Formation energy, mean nearest-neighbour distance and lattice parameter c for a set of crystals of the NiAs type that contain nitrogen

Listed: formation energy, mean nearest-neighbour distance and lattice parameter c of 6 crystals of the NiAs type that contain nitrogen, computed with MACE-MPA-0 in MACE 0.3.16.

```
crystal  formation energy (eV/atom)  mean nearest-neighbour distance (Å)  c (Å)
BN                           0.3622                               1.7520   3.93
GaN                          0.0194                               2.1320   5.02
VN                          −0.9745                               2.0820   5.25
ScN                         −1.6849                               2.2535   5.41
WN                          −0.2203                               2.1766   5.78
PaN                         −1.2442                               2.4968   6.02
```

The largest mean nearest-neighbour distance is found for PaN (2.4968 Å), the smallest for BN (1.7520 Å). Where the mean nearest-neighbour distance is larger, the lattice parameter c is usually larger as well. Compare GaN (mean nearest-neighbour distance 2.1320 Å, lattice parameter c 5.02 Å) with VN (mean nearest-neighbour distance 2.0820 Å, lattice parameter c 5.25 Å). GaN has the larger mean nearest-neighbour distance, yet the smaller lattice parameter c.